## Calculated defect formation energy and maximum atomic spin moment of oxygen vacancies in crystals that contain oxygen

Calculations with PBEsol in Quantum ESPRESSO 7.5 supplied the defect formation energy and maximum atomic spin moment of the 6 oxygen vacancies in crystals that contain oxygen shown in the table.

```
crystal    crystal structure                                               defect  defect formation energy (eV)  max. spin moment of an atom (μB)
MgAl4CuO8              F-43m  O vacancy (next to 3 Al and 1 Mg), cell of 27 atoms                           5.6                              0.17
TaVO4                   Cmmm   O vacancy (next to 2 Ta and 1 V), cell of 23 atoms                           6.2                              1.35
CrGaO3                   R3c                          O vacancy, cell of 39 atoms                           4.8                              2.41
K2CoSe2O6               R-3m                          O vacancy, cell of 32 atoms                           2.5                              2.45
MnSnO4                  P2/m            O vacancy (3-fold site), cell of 23 atoms                           3.2                              2.47
V2MnO6                  C2/m            O vacancy (site 3 of 3), cell of 26 atoms                           4.1                              3.63
```

Where the defect formation energy is higher, the maximum atomic spin moment is usually smaller. The O vacancy in V2MnO6 has a higher defect formation energy than the O vacancy in K2CoSe2O6 (4.1 eV against 2.5 eV), yet its maximum atomic spin moment is larger, at 3.63 μB against 2.45 μB. The defects are neutral, and their energies refer to atoms exchanged with the pure elements.